The table below lists the mean nearest-neighbour distance, surface energy and band gap of 6 films that contain lanthanum, all calculated with r2SCAN+D3(BJ) in the unnamed plane-wave code.

```
crystal        crystal structure    film  mean nearest-neighbour distance (Å)  surface energy (J/m²)  band gap (eV)
KLaHf2O6(100)              I-42m  11.4 Å                                2.123                  1.472          4.296
LaScO3(100)                 Pnma   8.6 Å                                2.116                  1.480          4.059
LaSe(110)              rock salt  12.8 Å                                2.987                  1.135          0.000
La4S3N2(100)                Pnnm  13.6 Å                                2.497                  1.348          0.736
LaSbO4(010)                 Pbcn  12.9 Å                                2.024                  1.190          3.496
LaSO(110)                   Cmce   5.4 Å                                2.153                  1.132          2.491
```

The highest surface energy in the table belongs to LaScO3(100) (1.480 J/m²), and the lowest to LaSO(110) (1.132 J/m²). Taken across the table, the crystals with the higher surface energy mostly show the larger band gap too. It does not hold for LaScO3(100) against KLaHf2O6(100): surface energy 1.480 J/m² against 1.472 J/m², but band gap 4.059 eV against 4.296 eV, so the band gap of LaScO3(100) is smaller. With a surface energy of 1.135 J/m², LaSe(110) is very near LaSO(110) at 1.132 J/m². The band gap is another matter: 0.000 eV against 2.491 eV.